I ran PET-MAD-S 1.6 calculations in UPET for 6 point defects in crystals that contain germanium, and the table gives the resulting defect formation energy, maximum shift of a host atom and outward shift of the neighbours.

```
crystal	crystal structure	defect	defect formation energy (eV)	max. shift of a host atom (Å)	mean outward shift of neighbours (Å)
Pd5GeSn	P4/mmm	Pd vacancy (12-fold site), cell of 27 atoms	1.04	0.04	-0.03
Si5GeC4	Cm	Ge-on-C antisite (site 3 of 4), cell of 30 atoms	3.44	0.37	0.29
Si3Ge5	Cm	Ge vacancy (site 2 of 5), cell of 31 atoms	3.00	0.32	-0.25
WSiGe	Cm	W vacancy (next to 8 Ge and 2 Si), cell of 35 atoms	1.99	0.14	-0.04
Si5Ge3	R3m	Si-on-Ge antisite (site 3 of 3), cell of 32 atoms	-0.01	0.04	-0.04
Ge2Sn	P-3m1	Ge vacancy (next to 4 Ge), cell of 23 atoms	2.45	0.57	-0.33
```

The lowest defect formation energy belonged to the Si-on-Ge antisite in Si5Ge3 (−0.01 eV) and the highest defect formation energy to the Ge-on-C antisite in Si5GeC4 (3.44 eV). There was a general tendency for a larger maximum shift of a host atom to go with a higher defect formation energy. One exception was the Ge vacancy in Ge2Sn: its maximum shift of a host atom was larger than that of the Ge-on-C antisite in Si5GeC4 (0.57 Å against 0.37 Å), yet its defect formation energy was lower (2.45 eV against 3.44 eV). All defects were treated as neutral, with energies referenced to exchanging atoms with the pure elements.